We calculated the ionisation energy, minimum direct gap and electron affinity of 13 films that contain indium with PBE in VASP. The results are collected in the table below.

| crystal | crystal structure | film | ionisation energy (eV) | minimum direct gap (eV) | electron affinity (eV) |
|---|---|---|---|---|---|
| Li2Zn3InN3(110) | – | 10 Å, In at the surface | 4.113 | 0.872 | 3.2 |
| ScInCu2O4(11-20) | P-3m1 | 8.3 Å | 4.449 | 0.546 | 4.0 |
| ScAlInN3(11-20) | P3m1 | 6.3 Å | 4.493 | 0.169 | 4.3 |
| Ga2InSb2As(11-20) | P3m1 | 8.8 Å | 4.691 | 0.739 | 4.0 |
| ScAlIn2N4(010) | Cm | 8.6 Å | 4.826 | 1.059 | 3.8 |
| Ga5InAs3P3(10-10) | P31m | 18.1 Å | 4.941 | 0.924 | 4.0 |
| In5SbAsP3(11-20) | R3m | 6.5 Å | 5.021 | 0.697 | 4.4 |
| Ga2InAs2P(11-20) | P3m1 | 6.2 Å | 5.100 | 0.734 | 4.6 |
| AlGaInAs3(11-20) | P3m1 | 6.3 Å | 5.108 | 0.688 | 4.6 |
| In2PN(11-20) | P3m1 | 5.8 Å | 5.164 | 0.622 | 4.6 |
| InP(110) | – | 13 Å, P at the surface | 5.178 | 1.004 | 4.2 |
| AlGaIn2As4(010) | Cm | 4.2 Å | 5.251 | 1.766 | 3.6 |
| In5AsP4(11-20) | R3m | 4.2 Å | 5.337 | 1.770 | 3.6 |

- Of all crystals in the table, In5AsP4(11-20) has the largest minimum direct gap and ScAlInN3(11-20) the smallest.
- When the crystals are compared by electron affinity, those with a larger electron affinity mostly have a smaller minimum direct gap.
- Ga2InAs2P(11-20) and ScInCu2O4(11-20) do not follow this tendency. Ga2InAs2P(11-20) has the larger electron affinity (4.6 eV against 4.0 eV), but its minimum direct gap is larger (0.734 eV against 0.546 eV).
- Likewise, ScAlIn2N4(010) does not follow the tendency when set against Li2Zn3InN3(110). With 3.8 eV, ScAlIn2N4(010) has the larger electron affinity, while Li2Zn3InN3(110) has 3.2 eV. The minimum direct gap of ScAlIn2N4(010), however, is larger: 1.059 eV, where Li2Zn3InN3(110) has 0.872 eV.
- The 3 crystals that contain scandium have a mean minimum direct gap of 0.591 eV. The mean for the other crystals is 0.982 eV.